## Data on maximum atomic spin moment and gap between filled and empty levels for ruthenium-doped crystals

Using the unnamed code at the r2SCAN+D3(BJ) level, we calculated the maximum atomic spin moment and gap between filled and empty levels of 7 ruthenium-doped crystals. The table summarizes the results.

\begin{tabular}{lrrrr}
\hline
crystal & crystal structure & defect & max. spin moment of an atom (μB) & gap between filled and empty levels (eV) \\
\hline
Cu2ZnSnS4 & I-42m & Ru-doped, cell of 32 atoms & 1.8 & 0.03 \\
SnS2 & Fd-3m & Ru-doped, cell of 24 atoms & 1.3 & 0.04 \\
HfSiO4 & I4\_1/amd & Ru-doped, cell of 48 atoms & 1.1 & 0.38 \\
MoSe2 & P6\_3/mmc & Ru-doped, cell of 24 atoms & 0.7 & 0.00 \\
InSe & P6\_3/mmc & Ru-doped, cell of 32 atoms & 0.7 & 0.00 \\
GaN & zinc blende & Ru-doped, cell of 32 atoms & 0.5 & 0.00 \\
V2O5 & Pmmn & Ru-doped, cell of 28 atoms & 0.4 & 0.61 \\
\hline
\end{tabular}

Knowing the gap between filled and empty levels of a crystal in this table says little about its maximum atomic spin moment.